Mean nearest-neighbour distance and density for a set of crystals that contain thorium

This data set holds 9 crystals that contain thorium with their mean nearest-neighbour distance and density, all calculated with PBEsol using the unnamed plane-wave code.

| crystal | structure | mean nearest-neighbour distance (Å) | density (g/cm³) |
|---|---|---|---|
| ThP2C | R-3m | 1.989 | 7.76 |
| ThAgPO | P4/nmm | 2.501 | 9.58 |
| ThSeO | P4/nmm | 2.622 | 9.73 |
| ThAs | rock salt | 2.973 | 9.70 |
| Th2Au3Pd | P-6m2 | 2.870 | 14.88 |
| ThZr2O6 | P-31m | 2.121 | 6.70 |
| ThNi2Ge2 | P4/nmm | 2.522 | 10.12 |
| ThHf2O6 | P-31m | 2.109 | 9.08 |
| Th2Fe17 | R-3m | 2.437 | 9.72 |

Of all entries, ThAs had the largest mean nearest-neighbour distance, at 2.973 Å, and ThP2C the smallest, at 1.989 Å. Where the density was higher, the mean nearest-neighbour distance was mostly larger too. An example that did not follow was ThNi2Ge2 against ThAs. The density was 10.12 g/cm³ for ThNi2Ge2 and 9.70 g/cm³ for ThAs, yet the mean nearest-neighbour distance of ThNi2Ge2 (2.522 Å) was smaller than that of ThAs (2.973 Å).